What follows are calculated band gaps for 10 crystals of space group R3m that contain zinc. I did the calculations in Quantum ESPRESSO at the PBEsol level. The crystal structures I started from were relaxed with PBE. I added the mean atomic mass for comparison, but it comes straight from the formula rather than from the calculations.

| crystal | mean atomic mass (u) | band gap (eV) |
|---|---|---|
| ZnSiN2 | 30.4 | 0.60 |
| TiZnCO | 35.3 | 0.00 |
| Zn5Cd2SeS6 | 58.8 | 0.55 |
| ZnGeN2 | 41.5 | 0.00 |
| ZnHg3Te3Se | 141.1 | 0.00 |
| Zn5Te3Se2 | 86.8 | 0.41 |
| Zn5Pb2SeS6 | 72.3 | 0.61 |
| Zn5SeS4 | 53.4 | 1.35 |
| Li2ZnCdP2 | 42.3 | 0.77 |
| Li2Zn | 26.4 | 0.00 |

Mean atomic mass and band gap don't seem to be connected here in any obvious way. The 3 crystals that contain sulfur have a mean band gap of 0.84 eV. For the others it is 0.25 eV. Take ZnGeN2 and Li2ZnCdP2: the mean atomic mass hardly differs (41.5 u against 42.3 u), while the band gap goes from 0.00 eV to 0.77 eV.